For 13 crystals of two elements, we calculated the Fermi velocity and density of states near the Fermi level with SCAN, running VASP 6.6.1. Here is what came out. The crystal structures were relaxed beforehand with LDA. We did not calculate the mean atomic mass. It is simply worked out from the formula.

| crystal | mean Fermi velocity (×10⁵ m/s) | mean atomic mass (u) | DOS within 0.2 eV of the Fermi level (states/eV per atom) |
|---|---|---|---|
| CdAg3 (I4/mmm) | 14.7 | 109.00 | 0.25 |
| SiC (WC type) | 11.5 | 20.05 | 0.26 |
| PdSi (CsCl type) | 9.6 | 67.25 | 0.30 |
| CaAg3 (I4/mmm) | 8.3 | 90.92 | 0.40 |
| PbC (R-3m) | 8.0 | 109.61 | 0.33 |
| WN (WC type) | 7.7 | 98.92 | 0.46 |
| HfSi (Cmmm) | 5.9 | 103.29 | 0.40 |
| NiSi (P4/mmm) | 4.9 | 43.39 | 0.36 |
| NiRu (R-3m) | 4.4 | 79.88 | 1.06 |
| Co2Pd (CdI2 type) | 4.2 | 74.76 | 0.73 |
| TaC (R-3m) | 3.0 | 96.48 | 0.35 |
| YSc (WC type) | 2.8 | 66.93 | 1.71 |
| VP (NiAs type) | 2.7 | 40.96 | 0.56 |

The Fermi velocity ranges from 2.7 ×10⁵ m/s for VP up to 14.7 ×10⁵ m/s for CdAg3. Where the Fermi velocity is higher, the density of states near the Fermi level is usually lower. Compare WN with TaC. The Fermi velocity is higher for WN (7.7 ×10⁵ m/s against 3.0 ×10⁵ m/s), but the density of states near the Fermi level of WN is higher (0.46 states/eV per atom against 0.35 states/eV per atom). The same happens with NiRu and VP. At 4.4 ×10⁵ m/s, NiRu has the higher Fermi velocity (2.7 ×10⁵ m/s for VP), and still its density of states near the Fermi level of 1.06 states/eV per atom is higher than the 0.56 states/eV per atom found for VP.